Computed defect formation energy and gap between filled and empty levels for tungsten vacancies

Listed below are the defect formation energy and gap between filled and empty levels of 6 tungsten vacancies, as calculated with PBEsol in SIESTA 5.4.2.

```
crystal    crystal structure                                                     defect  defect formation energy (eV)  gap between filled and empty levels (eV)
WMoO6                   P4/n                                W vacancy, cell of 31 atoms                         16.63                                       0.1
W2SnSe2S4                  –  W vacancy (next to 3 S and 3 Se), sheet, cell of 26 atoms                          4.49                                       0.4
WO3                   P2_1/c                  W vacancy (site 1 of 2), cell of 31 atoms                          2.85                                       0.4
Cr2WSi6                 C222                                W vacancy, cell of 35 atoms                          2.67                                       0.0
W2MoSi6                 C222                                W vacancy, cell of 35 atoms                          2.49                                       0.0
HfWTe3S                    –                         W vacancy, sheet, cell of 35 atoms                          1.85                                       0.0
```

The highest defect formation energy in the table belongs to the W vacancy in WMoO6, at 16.63 eV, and the lowest to the W vacancy in HfWTe3S, at 1.85 eV. Sorting by defect formation energy brings out a trend: the gap between filled and empty levels is mostly larger where the defect formation energy is higher, even if not in every case. Not every pair follows this. The W vacancy in WMoO6 has a higher defect formation energy than the W vacancy in WO3, 16.63 eV against 2.85 eV, yet its gap between filled and empty levels is smaller: 0.1 eV against 0.4 eV. For the defects, which are all neutral, energies are given relative to the pure elements as the source and sink of atoms.